**A look at net spin moments per atom across crystals that contain chromium**

We calculated net spin moments per atom for 17 crystals that contain chromium with HSE06, using VASP 6.6.1, and put the results in the table below. The geometries come from an earlier relaxation with PBEsol. The mean atomic mass is fixed by the formula alone and isn't an output of the calculations.

```
crystal     structure  mean atomic mass (u)  net moment per atom (μB)
CrAgTeSe          R3m                 91.61                     0.750
NaCrO2           C2/m                 26.75                     0.000
CrTe        NiAs type                 89.80                     1.996
LiCrS2           C2/m                 30.76                     0.000
NbCrO4          I-4m2                 34.82                     0.499
CrPb2          P6_422                155.47                     1.471
NbCr2AlS6          R3                 41.62                     0.400
Hf3CrN4         Pm-3m                 80.44                     0.468
NbVCr2O8         Pmmm                 31.32                     0.500
CrCdO2         P2_1/m                 49.10                     0.996
Cr2O3            R-3c                 30.40                     0.000
ScCr2CuSe6         R3                 68.63                     0.460
CrBiO3            R3c                 61.79                     0.000
NaMn3CrO8         P-1                 28.29                     0.000
CrGeTe2          Pnnm                 94.96                     1.010
Cr2GaCuSe6         R3                 71.11                     0.452
Cr2SeS           P3m1                 53.76                     2.000
```

There's a general trend here: the higher the mean atomic mass, the larger the net spin moment per atom, more or less. One exception is CrAgTeSe against Cr2SeS: CrAgTeSe has the higher mean atomic mass (91.61 u versus 53.76 u), but its net spin moment per atom is smaller, 0.750 μB versus 2.000 μB. The 3 crystals that contain tellurium have a mean net spin moment per atom of 1.252 μB, the rest 0.518 μB.